## Calculated Poisson's ratio, Drude plasma energy and linear thermal expansion coefficient at 300 K of crystals that contain rhodium

What follows is a table of 8 crystals that contain rhodium together with their Poisson's ratio, Drude plasma energy and linear thermal expansion coefficient at 300 K. The values are not measured but calculated, using PBEsol as implemented in VASP 6.6.1.

| crystal | structure | Poisson's ratio | Drude plasma energy (eV) | linear thermal expansion at 300 K (×10⁻⁶/K) |
|---|---|---|---|---|
| RhRu | P-3m1 | 0.2918 | 7.54 | 6 |
| Li2AlRh | F-43m | 0.3013 | 6.57 | 13 |
| AgRh3 | Cu3Au type | 0.3199 | 6.21 | 10 |
| TiRh3 | Cu3Au type | 0.2615 | 6.13 | 8 |
| HfRh3 | Cu3Au type | 0.2829 | 6.12 | 8 |
| NbRh3 | Cu3Au type | 0.2561 | 5.74 | 7 |
| Al3NiPtRh | P4mm | 0.3449 | 5.41 | 11 |
| YRh2 | cubic Laves | 0.3153 | 3.60 | 9 |

The highest Poisson's ratio in the table belongs to Al3NiPtRh and the lowest to NbRh3, the two values being 0.3449 and 0.2561. A tendency can be seen between the two properties, in that a larger linear thermal expansion coefficient at 300 K usually comes with a higher Poisson's ratio. A departure from this tendency is seen for Li2AlRh and AgRh3. Of the two, Li2AlRh has the larger linear thermal expansion coefficient at 300 K, 13 ×10⁻⁶/K compared with 10 ×10⁻⁶/K, whereas its Poisson's ratio, 0.3013, is lower than the 0.3199 of AgRh3.